This entry records calculated distance to the site's neighbours and change in volume per atom for 8 point defects in crystals that contain selenium. All values were obtained with rev-vdW-DF2 as implemented in Quantum ESPRESSO.

```
crystal     crystal structure                                              defect  mean distance to neighbours (Å)  change in volume (%)
CrMoSe2S2                P3m1                                             12.5% P                           2.4140                  -2.6
NbMoSe4                 P-6m2                                              25% Cl                           2.5314                  -2.5
Mo2Te3Se                 P3m1  8.33% As, +1.5% biaxial strain in the (0001) plane                           2.5348                  -2.6
Pt3Se5S                    Cm                          As-doped, cell of 27 atoms                           2.5356                  -0.9
Se5S                       P1                                               4% Sb                           2.6772                   0.0
TiSn2Se3S3               P3m1                                              25% Bi                           2.7999                   1.3
Ge4Se3S                    Pm                                            12.5% Sb                           2.8107                   1.8
ZrWTe3Se                 P3m1                          Sb-doped, cell of 24 atoms                           2.9601                   1.2
```

On the whole, the change in volume per atom is larger where the distance to the site's neighbours is larger, though the tendency is not strict. Mo2Te3Se with 8.33% As and NbMoSe4 with 25% Cl run against this tendency. Mo2Te3Se with 8.33% As has the larger distance to the site's neighbours of the two (2.5348 Å against 2.5314 Å), yet its change in volume per atom is smaller (-2.6 % against -2.5 %).